The table below lists the Debye temperature, Young's modulus and density of 10 crystals that contain titanium. All values were calculated with PET-OMAD-S in UPET.

| crystal | elastic Debye temperature (K) | Young's modulus (GPa) | density (g/cm³) |
|---|---|---|---|
| Ti2Zn5Ir (I4/mmm) | 303.27 | 117 | 9.00 |
| TiPdSi (Pnma) | 472.10 | 215 | 6.98 |
| TiN (rock salt) | 862.47 | 417 | 5.54 |
| TiNbMo2 (Imm2) | 343.06 | 156 | 8.70 |
| Ti4C3N (Pm-3m) | 880.97 | 414 | 5.16 |
| TiCoSi (Pnma) | 567.91 | 240 | 5.91 |
| Ti4Fe2O (C2/m) | 558.71 | 234 | 5.96 |
| Ti3Mo3Si4 (Amm2) | 565.70 | 273 | 6.31 |
| TiWSi4 (Cmme) | 519.33 | 247 | 7.00 |
| TiNbRu2 (Heusler) | 371.65 | 193 | 9.59 |

At the upper end of the Young's modulus values is TiN, with 417 GPa. At the lower end is Ti2Zn5Ir, with 117 GPa. The Debye temperature and the Young's modulus mostly move in the same direction. A crystal with a higher Debye temperature usually also has a higher Young's modulus. One exception: Ti4C3N has a higher Debye temperature than TiN (880.97 K against 862.47 K), while the Young's modulus of Ti4C3N is lower (414 GPa against 417 GPa).